## Survey of change in volume per atom, substitution energy and distance to the site's neighbours in indium-doped crystals

Listed below are 11 indium-doped crystals with their change in volume per atom, substitution energy and distance to the site's neighbours. All values were computed with PBE using VASP 6.6.1.

| crystal | crystal structure | defect | change in volume (%) | substitution energy (eV) | mean distance to neighbours (Å) |
|---|---|---|---|---|---|
| LiAg | R-3m | In-doped, cell of 32 atoms | 1.375 | -0.178 | 2.913 |
| KZnP | P6_3/mmc | In-doped, −1% biaxial strain in the (0001) plane, cell of 24 atoms | 1.778 | 1.442 | 2.472 |
| NaAu2 | cubic Laves | In-doped, cell of 24 atoms | 1.170 | 0.097 | 2.801 |
| PdIr2 | I4/mmm | In-doped, cell of 27 atoms | 1.285 | -0.137 | 2.778 |
| Ti2AlN | P6_3/mmc | In-doped, cell of 32 atoms | 1.218 | 0.532 | 2.947 |
| TiZn | CsCl type | In-doped, cell of 32 atoms | 1.214 | 1.013 | 2.797 |
| ZnCr2S4 | spinel | In-doped, cell of 28 atoms | 1.762 | 0.940 | 2.487 |
| Si5Ge | P3m1 | In-doped, cell of 36 atoms | 1.291 | 1.174 | 2.549 |
| Li2CdPb | Heusler | In-doped, cell of 32 atoms | 0.391 | -0.066 | 2.996 |
| Li2ZnSi3 | P3m1 | In-doped, cell of 24 atoms | 3.494 | -0.012 | 2.728 |
| ScTiN2 | Pmmn | In-doped, cell of 32 atoms | 2.298 | 5.186 | 2.260 |

In-doped Li2CdPb shows the largest distance to the site's neighbours of the set, 2.996 Å, and In-doped ScTiN2 the smallest, 2.260 Å. Where the distance to the site's neighbours is larger, the change in volume per atom is mostly smaller. In-doped LiAg and In-doped PdIr2 depart from this. In-doped LiAg has the larger distance to the site's neighbours (2.913 Å against 2.778 Å), yet its change in volume per atom is larger (1.375 % against 1.285 %). The 3 crystals that contain lithium have a mean distance to the site's neighbours of 2.879 Å, against 2.636 Å for the others. Only neutral defects are considered. The pure elements serve as the reservoir for exchanged atoms.